For 8 crystals that contain copper we list here the net spin moment per atom and band gap on the k-point mesh, which were obtained from calculations with r2SCAN, carried out in VASP. The crystal structures used here had been relaxed beforehand with PBE+U. A gap below 0.1 eV counts as zero.

<table>
<tr><th>crystal</th><th>net moment per atom (μB)</th><th>gap on the k-point mesh (eV)</th></tr>
<tr><td>Sr4CrCuO6 (Cmcm)</td><td>0.0</td><td>0.6</td></tr>
<tr><td>Sr3VCuO6 (R-3c)</td><td>0.0</td><td>0.8</td></tr>
<tr><td>CoCuAsO4 (Cmcm)</td><td>0.0</td><td>0.3</td></tr>
<tr><td>VCuGeO4 (Cmcm)</td><td>0.0</td><td>0.5</td></tr>
<tr><td>K4MnCu3F12 (Cmmm)</td><td>0.1</td><td>0.0</td></tr>
<tr><td>Na4FeCu3F12 (Amm2)</td><td>0.2</td><td>0.0</td></tr>
<tr><td>FeCu2F6 (P4_2/mnm)</td><td>0.7</td><td>0.0</td></tr>
<tr><td>Fe3Cu3MoO8 (R-3m)</td><td>1.0</td><td>0.0</td></tr>
</table>

The net spin moment per atom broadly moves against the band gap on the k-point mesh, so that crystals whose band gap on the k-point mesh is larger tend to have a net spin moment per atom that is smaller. Averaged over the 3 crystals that contain iron, the band gap on the k-point mesh comes to 0.0 eV, compared with 0.4 eV for the remainder.